Calculations with PBE in the unnamed code give the volume per atom and minimum optical phonon frequency of the 10 crystals that contain lutetium shown in the table.

```
crystal,volume per atom (Å³),min. optical phonon at Γ (cm⁻¹)
LuAg2 (I4/mmm),20.7,108.26
Lu2Sc6CN (Fm-3m),20.2,59.39
Lu3ScS4 (Pm-3m),19.1,66.93
Lu2Ru3Si5 (Ibam),16.0,-65.12
LaLuO3 (R-3c),15.1,-110.33
LaLuO3 (I4/mcm),14.9,-209.98
LuMnCoSi2 (I-4m2),14.8,121.14
Lu2YN3 (Immm),13.9,107.75
LuScO3 (R-3c),13.7,-237.85
LuTaO4 (P2/c),12.7,85.98
```

Across the table, volume per atom does not follow minimum optical phonon frequency in any evident way. Crystals that contain oxygen, 4 in number, average a minimum optical phonon frequency of -118.04 cm⁻¹, the others 66.39 cm⁻¹. Measured volumes are usually slightly smaller than those from PBE, so its densities are slightly too low. Negative values among the tabulated phonon frequencies correspond to imaginary modes, meaning that the structure in this form is not stable.